**Bulk modulus, c-axis product of resistivity and mean free path and basal-plane Drude plasma energy of crystals of three elements**

The table lists the bulk modulus, c-axis product of resistivity and mean free path and basal-plane Drude plasma energy of 6 crystals of three elements. All values were calculated with PBEsol in VASP 6.6.1.

```
crystal   structure  bulk modulus (GPa)  c-axis product of resistivity and mean free path (×10⁻¹⁶ Ω m²)  basal-plane Drude plasma energy (eV)
HfTaN        P4/nmm              224.65                                                            32.0                                  6.27
NbCu2Ir      P4/mmm              216.55                                                            13.6                                  6.19
CaCu2Si2     I4/mmm              102.11                                                             9.5                                  5.53
SrAgO2       P4/mmm              106.35                                                           696.0                                  5.51
TiMoN        I4_1md              200.05                                                            18.6                                  3.49
SrRu2As2     I4/mmm               81.08                                                            17.8                                  3.21
```

The bulk modulus ranged from 81.08 GPa for SrRu2As2 to 224.65 GPa for HfTaN. Where the basal-plane Drude plasma energy was higher, the bulk modulus was mostly higher too. An example that did not follow was CaCu2Si2 against TiMoN. The basal-plane Drude plasma energy was 5.53 eV for CaCu2Si2 and 3.49 eV for TiMoN, yet the bulk modulus of CaCu2Si2 (102.11 GPa) was lower than that of TiMoN (200.05 GPa).